For 10 point defects in crystals that contain tungsten, we calculated the distance to the site's neighbours and change in volume per atom with PET-MAD-S 1.6 as implemented in UPET 0.3.1.

```
crystal  crystal structure                      defect  mean distance to neighbours (Å)  change in volume (%)
WGeO5                 Pmma   V-doped, cell of 28 atoms                             2.08                   0.1
ZrWN2                  P-6                    11.1% Hf                             2.11                  −0.1
W2C                  P-31m                    5.56% Ti                             2.11                   0.0
Zr2W2C3                R3m   B-doped, cell of 28 atoms                             2.28                   0.6
Na3WN3                  Cc  Cd-doped, cell of 28 atoms                             2.30                  −0.7
WB3                   R-3m                     12.5% V                             2.30                  −0.9
Ti4WC5                R-3m                     6.67% P                             2.34                   2.9
W2Si3Ge               P2/m  Zn-doped, cell of 24 atoms                             2.64                  −0.4
TaW2                 P-3m1  Nb-doped, cell of 27 atoms                             2.79                   0.0
TaW3Mo2                 Cm                      25% Zr                             2.81                   0.8
```

Of all crystals listed, Ti4WC5 with 6.67% P has the largest change in volume per atom (2.9 %), while WB3 with 12.5% V has the smallest change in volume per atom (−0.9 %). For these crystals, knowing the change in volume per atom says little about the distance to the site's neighbours. A mean change in volume per atom of 1.2 % is found for the 3 crystals that contain carbon, while the other crystals average −0.2 %.